The table lists band gap and effective hole mass for 9 crystals that contain zirconium, calculated with r2SCAN+D3(BJ)-ATM in the unnamed plane-wave code.

```
crystal     structure  band gap (eV)  hole mass (mₑ)
ZrHf2TiO8         R3m            2.3             0.7
Zr3Se4S2         C2/m            0.8             0.6
Zr4S5O3            Pm            1.0             0.7
ZrHf3Se3S5         Cm            0.9             0.3
ZrSi2GeO8          Pm            2.1             1.7
ZrTi3O8          Cmmm            2.3             2.3
SrCaZr2O6        Cmmm            3.8             1.3
ZrHf3O8            P1            4.7             1.9
ZrHfTiGeO8        I-4            2.6             1.8
```

The largest band gap in the table belongs to ZrHf3O8 (4.7 eV), the smallest to Zr3Se4S2 (0.8 eV). Effective hole mass and band gap tend to move together here. Crystals with a larger effective hole mass mostly show a larger band gap. ZrTi3O8 and SrCaZr2O6 do not follow this tendency. ZrTi3O8 has the larger effective hole mass (2.3 mₑ against 1.3 mₑ), but its band gap is smaller (2.3 eV against 3.8 eV). Of the crystals listed, 3 contain sulfur. Their mean band gap is 0.9 eV, against 3.0 eV for the others.